The table lists the density and mean nearest-neighbour distance of 11 crystals of space group Pm-3m, calculated with LAK in VASP. The mean atomic mass is not a calculated result but follows directly from the chemical formula.

| crystal | density (g/cm³) | mean nearest-neighbour distance (Å) | mean atomic mass (u) |
|---|---|---|---|
| Ti3AlN | 4.28 | 2.2479 | 36.92 |
| Sc3AlO | 3.43 | 2.3916 | 35.57 |
| Te | 6.24 | 3.2388 | 127.60 |
| Cs12BiSb3 | 4.39 | 4.0390 | 135.57 |
| As | 6.06 | 2.7380 | 74.92 |
| Li4Br3Cl | 3.16 | 2.7100 | 37.87 |
| Mg3SnO4 | 4.45 | 2.2842 | 31.95 |
| Al8Pt5Ru3 | 11.05 | 2.6290 | 93.40 |
| Ca3SiN | 2.43 | 2.6005 | 32.47 |
| Sr3SnO | 4.70 | 2.8148 | 79.51 |
| Cs12Bi3Sb | 4.60 | 4.0806 | 146.48 |

The largest mean nearest-neighbour distance in the set belongs to Cs12Bi3Sb, at 4.0806 Å, while Ti3AlN has the smallest mean nearest-neighbour distance, at 2.2479 Å. The mean nearest-neighbour distance mostly increases together with the mean atomic mass. Ti3AlN departs from this trend. Its mean atomic mass is higher than that of Ca3SiN (36.92 u against 32.47 u), yet its mean nearest-neighbour distance is smaller (2.2479 Å against 2.6005 Å).